Table: maximum gap near the Fermi level and outward shift of the neighbours of point defects in crystals that contain germanium

We look at 9 point defects in crystals that contain germanium. Their maximum gap near the Fermi level and outward shift of the neighbours were calculated with PBEsol. The code was GPAW 26.7.0.

| crystal | crystal structure | defect | max. gap near the Fermi level (eV) | mean outward shift of neighbours (Å) |
|---|---|---|---|---|
| SiGeO4 | P2_1 | Ge-on-Si antisite, cell of 24 atoms | 3.74 | 0.12 |
| Si3Ge3N8 | P3 | N vacancy (site 3 of 8), cell of 27 atoms | 2.20 | -0.05 |
| Ge3SnO8 | P2 | Ge vacancy (site 1 of 3), cell of 23 atoms | 1.52 | 0.07 |
| HfSiGe4N8 | C2/m | N vacancy (next to 3 Ge and 1 Hf), cell of 27 atoms | 0.71 | -0.05 |
| Ge2SeS | – | S-on-Ge antisite (next to 1 S and 2 Se), sheet, cell of 32 atoms | 0.51 | -0.01 |
| Si2Ge | P-3m1 | Si-on-Ge antisite, +1% biaxial strain in the (0001) plane, cell of 24 atoms | 0.45 | -0.03 |
| SiGe2 | P3m1 | Ge-on-Si antisite (site 2 of 4), cell of 36 atoms | 0.37 | 0.04 |
| GeSnO4 | Pmn2_1 | O vacancy (next to 3 Ge), cell of 23 atoms | 0.30 | -0.01 |
| SiGe4 | Imma | Si-on-Ge antisite (site 4 of 4), cell of 30 atoms | 0.25 | -0.04 |

Outward shift of the neighbours does not tell us much about maximum gap near the Fermi level here. There is no clear pattern. Consider the 3 crystals that contain oxygen. On average their outward shift of the neighbours is 0.06 Å. The remaining crystals average -0.02 Å.